Formation energy and volume per atom in crystals of space group P-6m2 that contain nitrogen

For this comparison I took 13 crystals of space group P-6m2 that contain nitrogen and calculated their formation energy and volume per atom with r2SCAN, using VASP. Unlike the other values, the mean atomic mass comes straight from the chemical formula.

| crystal | mean atomic mass (u) | formation energy (eV/atom) | volume per atom (Å³) |
|---|---|---|---|
| La2HfSe2N2 | 92 | -1.533 | 21.3 |
| TaNb4N5 | 62 | -1.376 | 10.9 |
| Ta2Nb2VN5 | 67 | -1.335 | 10.4 |
| HfNb5N6 | 61 | -1.331 | 11.0 |
| TaNb2VN4 | 59 | -1.331 | 10.3 |
| Ta4VN5 | 84 | -1.324 | 10.4 |
| Ta2VN3 | 76 | -1.313 | 10.1 |
| V2SiS2N2 | 32 | -0.986 | 11.5 |
| Na2BrN | 35 | -0.903 | 20.4 |
| NbVCN | 42 | -0.839 | 11.6 |
| VWN2 | 66 | -0.793 | 9.4 |
| Al5W2N7 | 43 | -0.653 | 9.3 |
| GaIn5N6 | 61 | -0.029 | 14.3 |

If I sort the table by volume per atom, La2HfSe2N2 comes out on top at 21.3 Å³ and Al5W2N7 at the bottom at 9.3 Å³. There is no obvious pattern connecting the volume per atom with the mean atomic mass in this set. With a volume per atom of 10.3 Å³ for TaNb2VN4 and 10.4 Å³ for Ta4VN5, the two are nearly alike in that respect. Their mean atomic masses, 59 u and 84 u, are not.